## Films with (100) faces: calculated mean nearest-neighbour distance, density of states near the Fermi level and work function

Below are 14 films with (100) faces. Their mean nearest-neighbour distance, density of states near the Fermi level and work function come from vdW-DF-cx calculations carried out in SIESTA 5.4.2.

```
crystal	crystal structure	film	mean nearest-neighbour distance (Å)	DOS within 0.2 eV of the Fermi level (states/eV per atom)	work function (eV)
Ti5Co2Cu3(100)	–	8 Å, Co at the surface	2.45	1.121	3.3
Ti5Cu3Ag2(100)	–	8 Å, Ag at the surface	2.62	1.040	3.4
TiCu(100)	–	8 Å, Cu at the surface	2.55	0.968	3.1
Ti5Al2Cu3(100)	–	8 Å, Al at the surface	2.62	0.900	3.5
NbCrN(100)	P4/nmm	6.0 Å	2.00	0.816	3.6
ReMo2(100)	Fmmm	6.2 Å	2.54	0.628	3.7
TiIrO4(100)	Cmmm	9.6 Å	1.93	0.604	5.9
Ga2SbP(100)	–	11 Å, P at the surface	2.64	0.453	4.5
TiNbO4(100)	Cmmm	6.6 Å	1.91	0.428	4.8
Ga2SbAs(100)	–	11 Å, As at the surface	2.79	0.427	4.6
Li2Sn5(100)	P4/mbm	5.1 Å	2.94	0.416	3.7
GaSb(100)	–	11 Å, Sb at the surface	2.87	0.359	4.2
CrO2(100)	P4_2/mnm	4.4 Å	1.79	0.346	5.8
Ga2BiSb(100)	–	11 Å, Bi at the surface	2.89	0.334	3.8
```

The density of states near the Fermi level and the work function tend to move in opposite directions: a higher density of states near the Fermi level usually means a smaller work function. The tendency does not hold for TiIrO4(100) and Ga2BiSb(100). Although TiIrO4(100) has the higher density of states near the Fermi level, 0.604 states/eV per atom compared with 0.334 states/eV per atom, its work function of 5.9 eV is larger than the 3.8 eV of Ga2BiSb(100).

Another exception is Ga2SbP(100) compared with Li2Sn5(100). Although Ga2SbP(100) has the higher density of states near the Fermi level, 0.453 states/eV per atom against 0.416 states/eV per atom for Li2Sn5(100), it has a larger work function: 4.5 eV against 3.7 eV. Averaged over the 4 crystals that contain copper, the density of states near the Fermi level is 1.007 states/eV per atom. For the remaining crystals the mean is 0.481 states/eV per atom. Of all entries, Ti5Co2Cu3(100) has the highest density of states near the Fermi level (1.121 states/eV per atom) and Ga2BiSb(100) has the lowest (0.334 states/eV per atom).